Defect formation energy, maximum shift of a host atom and outward shift of the neighbours across a set of point defects in crystals that contain hydrogen

Here we look at 17 point defects in crystals that contain hydrogen. For each one, the table gives the defect formation energy, maximum shift of a host atom and outward shift of the neighbours, calculated with PET-OMat-S using UPET.

| crystal | crystal structure | defect | defect formation energy (eV) | max. shift of a host atom (Å) | mean outward shift of neighbours (Å) |
|---|---|---|---|---|---|
| CaMg3H8 | Immm | Mg vacancy (site 1 of 2), cell of 23 atoms | 4.528 | 0.9 | 0.41 |
| CsH | CsCl type | Cs vacancy, cell of 31 atoms | 0.801 | 0.3 | 0.12 |
| AlH3 | Pnnm | H vacancy (site 2 of 4), cell of 47 atoms | 0.700 | 0.3 | 0.18 |
| LaGdH6 | R-3m | Gd vacancy, cell of 31 atoms | 6.598 | 0.2 | 0.23 |
| Ca3SnH2 | Cmcm | Ca vacancy (4-fold site), cell of 23 atoms | 2.763 | 0.2 | 0.21 |
| NaLi3H4 | Pm-3m | Na vacancy, cell of 31 atoms | 1.805 | 0.2 | -0.03 |
| CaCdH4O4 | – | H vacancy (site 1 of 2), sheet, cell of 19 atoms | 3.089 | 0.1 | 0.07 |
| RbH | rock salt | H vacancy, cell of 31 atoms | 0.876 | 0.1 | 0.11 |
| LiSrH3 | cubic perovskite | H vacancy, cell of 39 atoms | 1.179 | 0.1 | 0.08 |
| TiH2 | fluorite | H vacancy, cell of 47 atoms | 0.800 | 0.0 | -0.04 |
| NiH | rock salt | H vacancy, cell of 31 atoms | 0.168 | 0.0 | -0.01 |
| Ti2WMoH2 | Cm | W-on-Mo antisite, cell of 24 atoms | 0.127 | 0.0 | 0.01 |
| LaH2 | fluorite | H vacancy, cell of 47 atoms | 1.305 | 0.0 | 0.03 |
| ZrHfH4 | C2/m | Zr vacancy, cell of 23 atoms | 2.385 | 0.0 | 0.01 |
| TiH | rock salt | H vacancy, cell of 53 atoms | 0.746 | 0.0 | -0.03 |
| AcH2 | fluorite | H vacancy, cell of 47 atoms | 1.266 | 0.0 | 0.02 |
| Mn2HN | R-3m | H vacancy, cell of 27 atoms | 0.143 | 0.0 | 0.00 |

In this table, a larger outward shift of the neighbours mostly comes with a larger maximum shift of a host atom. We should read this as a tendency, since not every pair of crystals follows it. The H vacancy in LaH2 does not follow this pattern. Its outward shift of the neighbours of 0.03 Å is larger than the -0.03 Å of the Na vacancy in NaLi3H4, yet its maximum shift of a host atom, 0.0 Å, is smaller than that of the Na vacancy in NaLi3H4 (0.2 Å). The outward shift of the neighbours spans a range from -0.04 Å for the H vacancy in TiH2 up to 0.41 Å for the Mg vacancy in CaMg3H8. These are the smallest and largest values in the table.

The defects here are neutral, and their energies are given for atoms exchanged with the pure elements.